A table of mean nearest-neighbour distance and elastic constant C44 for crystals that contain arsenic

Below are calculated values of the mean nearest-neighbour distance and elastic constant C44 for 7 crystals that contain arsenic, obtained with PBE in VASP 6.6.1.

```
crystal	structure	mean nearest-neighbour distance (Å)	C44 (GPa)
CsAu3AsCl	P3m1	2.66	0.99
BaZnAsF	P4/nmm	2.63	19.93
SnAs	rock salt	2.90	23.67
Al4SbAsP2	R3m	2.44	34.03
Al2AsP	P2_13	2.38	47.35
Al4AsP3	P-43m	2.40	58.26
BeGeAs2	I-42d	2.32	62.58
```

Of all the crystals listed, BeGeAs2 has the highest elastic constant C44 (62.58 GPa) and CsAu3AsCl the lowest (0.99 GPa). As a rule, though not in every case, the crystals with a higher elastic constant C44 are those with a smaller mean nearest-neighbour distance. SnAs and CsAu3AsCl run against this tendency. Although the elastic constant C44 of SnAs is higher, 23.67 GPa as against 0.99 GPa, its mean nearest-neighbour distance (2.90 Å) is larger than that of CsAu3AsCl (2.66 Å). Taken as a group, the 3 crystals that contain phosphorus average 46.55 GPa in elastic constant C44, against 26.79 GPa for all other entries.